# Maximum gap near the Fermi level and maximum shift of a host atom for point defects in crystals that contain oxygen

The maximum gap near the Fermi level and maximum shift of a host atom given below for 10 point defects in crystals that contain oxygen were obtained from PBEsol calculations performed with SIESTA 5.4.2.

<table>
<tr><th>crystal</th><th>crystal structure</th><th>defect</th><th>max. gap near the Fermi level (eV)</th><th>max. shift of a host atom (Å)</th></tr>
<tr><td>LiAlW2O8</td><td>P2</td><td>Al interstitial, cell of 25 atoms</td><td>1.739</td><td>2.212</td></tr>
<tr><td>ZrSiO4</td><td>F-43m</td><td>Si vacancy, cell of 23 atoms</td><td>2.815</td><td>0.901</td></tr>
<tr><td>InGaZnO4</td><td>R3m</td><td>Zn interstitial, cell of 29 atoms</td><td>0.837</td><td>0.779</td></tr>
<tr><td>SnSiO4</td><td>Cmmm</td><td>Si vacancy, +0.8% biaxial strain in the (001) plane, cell of 23 atoms</td><td>1.632</td><td>0.364</td></tr>
<tr><td>HfO2</td><td>P2_1/c</td><td>H interstitial, cell of 25 atoms</td><td>3.934</td><td>0.230</td></tr>
<tr><td>Li2O</td><td>R-3m</td><td>Li vacancy, +1.6% biaxial strain in the (111) plane, cell of 23 atoms</td><td>4.982</td><td>0.209</td></tr>
<tr><td>LiO</td><td>P-62m</td><td>Li vacancy (site 1 of 2), cell of 35 atoms</td><td>1.921</td><td>0.166</td></tr>
<tr><td>Ca3SnO</td><td>Pm-3m</td><td>Sn vacancy, cell of 34 atoms</td><td>0.413</td><td>0.047</td></tr>
<tr><td>Mg2Al3GaO8</td><td>Cm</td><td>O vacancy (site 2 of 8), cell of 27 atoms</td><td>1.903</td><td>0.039</td></tr>
<tr><td>MgZn3O4</td><td>Pm-3m</td><td>Zn-on-Mg antisite, cell of 32 atoms</td><td>1.237</td><td>0.013</td></tr>
</table>

The Li vacancy in Li2O shows the largest maximum gap near the Fermi level of all entries, 4.982 eV. At the other end of the range lies the Sn vacancy in Ca3SnO, with 0.413 eV. We find no consistent trend linking the maximum shift of a host atom to the maximum gap near the Fermi level among the entries listed.